## Computed volume per atom, Debye temperature, Poisson's ratio and bulk modulus for a set of crystals of three elements

The data set covers 13 crystals of three elements. For each of them the volume per atom, Debye temperature, Poisson's ratio and bulk modulus were calculated in LAMMPS with Stillinger-Weber, and the results are listed in the table.

```
crystal           volume per atom (Å³)  elastic Debye temperature (K)  Poisson's ratio  bulk modulus (GPa)
Hg5Te4Se (I-4m2)                  32.5                          142.6             0.35               43.97
ZnCd3Te4 (Pm)                     32.5                          194.8             0.30               45.33
Hg3Te2Se (P3m1)                   31.8                          145.7             0.35               45.06
Hg2TeSe (P-4m2)                   30.8                          149.6             0.34               46.44
CdHg5Se6 (P31m)                   28.1                          178.0             0.32               51.93
Hg3TeS2 (I-4m2)                   27.7                          166.2             0.36               55.99
Hg6TeS5 (C2)                      26.4                          188.1             0.34               63.21
Cd5Se2S3 (I-4m2)                  25.9                          296.4             0.24               57.93
Cd6SeS5 (Cm)                      25.3                          316.3             0.23               59.74
Zn3TeSe2 (Imm2)                   24.7                          283.2             0.31               74.61
Zn3TeS2 (Cmc2_1)                  22.7                          320.4             0.32               86.00
Zn8Se3S5 (P3m1)                   21.0                          312.7             0.34               84.85
Zn6SeS5 (P-4m2)                   20.3                          297.1             0.36               80.24
```

A higher bulk modulus mostly goes together with a smaller volume per atom in this set, with some exceptions. One departure from this trend is Zn3TeS2: its bulk modulus of 86.00 GPa is higher than that of Zn6SeS5 (80.24 GPa), yet its volume per atom, 22.7 Å³, is larger than the 20.3 Å³ of Zn6SeS5. The 7 crystals that contain sulfur have a mean volume per atom of 24.2 Å³, compared with 30.1 Å³ for the rest.